Here are the volume per atom and density of 7 crystals of space group P-62m, as obtained from PBEsol calculations with Quantum ESPRESSO 7.5. The calculations do not produce the mean atomic mass. It is taken from the formula.

| crystal | mean atomic mass (u) | volume per atom (Å³) | density (g/cm³) |
|---|---|---|---|
| LaMgTl | 122.53 | 27.636 | 7.362 |
| CaCdPb | 119.90 | 26.718 | 7.452 |
| TaP | 105.96 | 17.499 | 10.055 |
| Mg4AsI5 | 80.66 | 35.002 | 3.827 |
| Sc3Al3Ga2Ir | 60.83 | 17.242 | 5.858 |
| Mg4AsBr5 | 57.17 | 28.715 | 3.306 |
| Mg4AsCl5 | 34.94 | 24.912 | 2.329 |

There is a tendency for the density to be higher where the mean atomic mass is higher. An exception to this is LaMgTl compared with TaP. Its mean atomic mass is higher (122.53 u against 105.96 u), and still its density (7.362 g/cm³) is lower than that of TaP (10.055 g/cm³). Comparing LaMgTl with TaP, the mean atomic mass favours LaMgTl, yet TaP is denser. The atoms of LaMgTl occupy 27.636 Å³ each, against 17.499 Å³ in TaP, and since density is mass per atom over volume per atom, this accounts for the result. The density ranges from 2.329 g/cm³ for Mg4AsCl5 up to 10.055 g/cm³ for TaP. For the 3 crystals that contain arsenic, the mean density comes to 3.154 g/cm³, compared with 7.682 g/cm³ for all other entries. The density rises steadily down the group in Mg4AsCl5 2.329 g/cm³, Mg4AsBr5 3.306 g/cm³, Mg4AsI5 3.827 g/cm³.